Listed below are 9 crystals of three elements together with their mean nearest-neighbour distance and formation energy, as calculated with PBEsol in the unnamed plane-wave code. The mean atomic mass is not a result of the calculations. It follows directly from the chemical formula.

```
crystal   structure  mean nearest-neighbour distance (Å)  formation energy (eV/atom)  mean atomic mass (u)
Si6GeC3         R3m                                 1.96                      0.2944                  27.7
CaZrC4         C2/m                                 1.66                     -0.0185                  29.9
Al6NiAg3      P-3m1                                 2.53                     -0.1416                  54.4
AlIn3N4       P-43m                                 2.01                     -0.3206                  53.4
Zn6Te5Se      P-4m2                                 2.59                     -0.4343                  92.4
ZrHfC2       P4/mmm                                 2.32                     -0.9677                  73.4
MgBi2O6      Pmn2_1                                 2.09                     -1.1852                  59.8
Sn2Bi2O7      Fd-3m                                 2.13                     -1.5473                  69.8
Hf2TiN3       P-3m1                                 2.19                     -1.8706                  74.5
```

In this set, no crystal exceeds Si6GeC3 in formation energy (0.2944 eV/atom), and none falls below Hf2TiN3 (-1.8706 eV/atom). There is a general tendency for the formation energy to be lower where the mean atomic mass is higher. The tendency breaks down for Zn6Te5Se and Sn2Bi2O7: Zn6Te5Se has the higher mean atomic mass of the two (92.4 u against 69.8 u), yet its formation energy (-0.4343 eV/atom) is higher than that of Sn2Bi2O7 (-1.5473 eV/atom). It is instructive to look at ZrHfC2 and Hf2TiN3. Their mean atomic mass hardly differs (73.4 u, 74.5 u), but the formation energy of ZrHfC2 is -0.9677 eV/atom and that of Hf2TiN3 is -1.8706 eV/atom.